What you see in the table are the mean nearest-neighbour distance, effective electron mass and minimum direct gap of 6 crystals that contain oxygen, calculated with PW91+U using VASP. We didn't compute the mean atomic mass. It is set by the formula of each crystal.

| crystal | structure | mean nearest-neighbour distance (Å) | electron mass (mₑ) | minimum direct gap (eV) | mean atomic mass (u) |
|---|---|---|---|---|---|
| SrZnSn2O6 | R3 | 2.090 | 0.2 | 1.96 | 48.6 |
| MgZnSn2O6 | R3 | 2.041 | 0.2 | 2.28 | 42.3 |
| ZnCdSn2O6 | R3 | 2.069 | 0.2 | 1.35 | 51.1 |
| TiSiO4 | Cmmm | 1.841 | 0.9 | 1.46 | 23.3 |
| Ta2Hg2O7 | Fd-3m | 2.075 | 0.2 | 0.98 | 79.6 |
| BaTiO3 | cubic perovskite | 2.194 | 0.7 | 2.18 | 46.6 |

The minimum direct gap and the mean atomic mass mostly pull in opposite directions here. Where the minimum direct gap is larger, the mean atomic mass is usually lower. Not every pair fits. For BaTiO3 the minimum direct gap is 2.18 eV and for TiSiO4 it is 1.46 eV, so BaTiO3 is ahead there. Its mean atomic mass, however, is higher: 46.6 u for BaTiO3, 23.3 u for TiSiO4. The minimum direct gap is largest for MgZnSn2O6 (2.28 eV) and smallest for Ta2Hg2O7 (0.98 eV).